## Results for sheets that contain bromine: mean nearest-neighbour distance and band gap

Below are the mean nearest-neighbour distance and band gap of 16 sheets that contain bromine. All values come from calculations with PBEsol in VASP.

| crystal | mean nearest-neighbour distance (Å) | band gap (eV) |
|---|---|---|
| BaIBr | 3.27 | 4.46 |
| Bi2I5Br | 3.00 | 2.58 |
| Bi2I3BrCl2 | 2.86 | 2.69 |
| Bi2I2BrCl3 | 2.81 | 2.75 |
| Mg4I5Br3 | 2.77 | 3.69 |
| Bi2IBrCl4 | 2.77 | 3.01 |
| ZnSnI5Br | 2.74 | 0.95 |
| Sn2Pb2P2IBr | 2.71 | 0.76 |
| Mg2PbBr6 | 2.71 | 3.30 |
| Na2ReI4Br2 | 2.70 | 0.84 |
| NbAsBr | 2.59 | 0.00 |
| HgGeBr6 | 2.53 | 1.47 |
| CdGeBr6 | 2.53 | 1.58 |
| ZnGeBr6 | 2.50 | 1.54 |
| Al3GaP2Br2 | 2.46 | 0.00 |
| LiS4Br | 2.15 | 0.00 |

The band gap mostly follows the mean nearest-neighbour distance: crystals with a larger mean nearest-neighbour distance generally show a larger band gap. An exception can be seen in Bi2I5Br and Mg2PbBr6. With a mean nearest-neighbour distance of 3.00 Å against 2.71 Å, Bi2I5Br has the larger mean nearest-neighbour distance, and still its band gap is smaller: 2.58 eV against 3.30 eV for Mg2PbBr6. ZnSnI5Br and Mg2PbBr6 almost share a mean nearest-neighbour distance (2.74 Å, 2.71 Å), while their band gap values, 0.95 eV and 3.30 eV, lie clearly apart. With 3.27 Å, the mean nearest-neighbour distance of BaIBr is the largest in the table. The mean nearest-neighbour distance of LiS4Br, 2.15 Å, is the smallest.